## Crystals that contain sulfur and their calculated volume per atom and formation energy

The table below lists the volume per atom and formation energy of 16 crystals that contain sulfur, as calculated with PET-MAD-S 1.6 in UPET. The mean atomic mass requires no calculation of the kind described above, since it is fixed by the formula.

| crystal | volume per atom (Å³) | formation energy (eV/atom) | mean atomic mass (u) |
|---|---|---|---|
| BaCd2S3 (Cmmm) | 27.76 | -1.1641 | 76.4 |
| Mg3WS6 (Fm-3m) | 21.41 | -0.5100 | 44.9 |
| MgZnCd4S6 (P3m1) | 23.94 | -0.9887 | 61.0 |
| LaYCuS4 (I4mm) | 20.31 | -1.7430 | 59.9 |
| Zn5SeS4 (R3m) | 20.21 | -0.9852 | 53.4 |
| Cd3HgSeS3 (P3m1) | 26.39 | -0.6635 | 89.1 |
| Na2Mg2CS (P4mm) | 18.23 | -0.3825 | 23.1 |
| Mg3ZnCd2Se3S3 (Cm) | 24.65 | -1.1853 | 58.0 |
| Pb12TeSeS10 (C2/m) | 27.66 | -0.6758 | 125.6 |
| CdPb3S4 (Pm-3m) | 25.31 | -0.6621 | 107.8 |
| InCuSeS (P-4) | 22.82 | -0.6022 | 72.3 |
| Rb4SnS4 (P-43m) | 34.06 | -1.1752 | 65.4 |
| MgZn4SeS4 (R3m) | 20.81 | -1.1089 | 49.3 |
| Zn2Cd2HgS5 (Cm) | 22.98 | -0.7724 | 71.6 |
| Zn3Bi2S2Cl8 (C2/m) | 24.23 | -1.0663 | 64.1 |
| Cd2SeS (P4/mmm) | 21.57 | -0.6909 | 84.0 |

The volume per atom ranges from 18.23 Å³ for Na2Mg2CS to 34.06 Å³ for Rb4SnS4. On the whole, crystals with a higher mean atomic mass also have a larger volume per atom. Consider, as a counterexample, Cd2SeS and Mg3ZnCd2Se3S3. The mean atomic mass is 84.0 u for Cd2SeS and 58.0 u for Mg3ZnCd2Se3S3, whereas the volume per atom is 21.57 Å³ and 24.65 Å³, so the volume per atom of Cd2SeS is smaller despite its higher mean atomic mass. It should be borne in mind that calculations of this kind do not show whether all of these crystals can be made. Some of them exist only on paper.